The table lists the transverse speed of sound, longitudinal speed of sound and density of 12 crystals of two elements, calculated with MACE-MPA-0 in MACE 0.3.16.

| crystal | transverse speed of sound (km/s) | longitudinal speed of sound (km/s) | density (g/cm³) |
|---|---|---|---|
| Co3Rh (Pmm2) | 3.2 | 5.903 | 9.74 |
| Al3Fe (Cu3Au type) | 3.6 | 6.983 | 4.06 |
| Si3Pb (P-4m2) | 2.2 | 4.239 | 4.82 |
| Co3Cu (P-6m2) | 2.9 | 5.573 | 8.91 |
| BaO (rock salt) | 2.4 | 4.335 | 5.83 |
| Nb5Co11 (P4mm) | 2.9 | 5.863 | 9.02 |
| SiGe (R-3m) | 3.5 | 6.051 | 3.86 |
| Ta3Nb5 (Pmmm) | 1.4 | 4.233 | 11.42 |
| Hg3P2 (Ia-3) | 0.9 | 2.268 | 8.67 |
| LiGa3 (Cu3Au type) | 1.7 | 3.413 | 5.28 |
| AgPb3 (Cu3Au type) | 0.9 | 2.203 | 10.69 |
| YAl2 (cubic Laves) | 3.8 | 6.090 | 3.88 |

Broadly, longitudinal speed of sound and transverse speed of sound rise together, so a higher longitudinal speed of sound usually means a higher transverse speed of sound. The trend fails for Al3Fe against YAl2. With the higher longitudinal speed of sound (6.983 km/s against 6.090 km/s), Al3Fe has the lower transverse speed of sound (3.6 km/s against 3.8 km/s). Al3Fe has the highest longitudinal speed of sound in the table, 6.983 km/s, and AgPb3 the lowest, 2.203 km/s.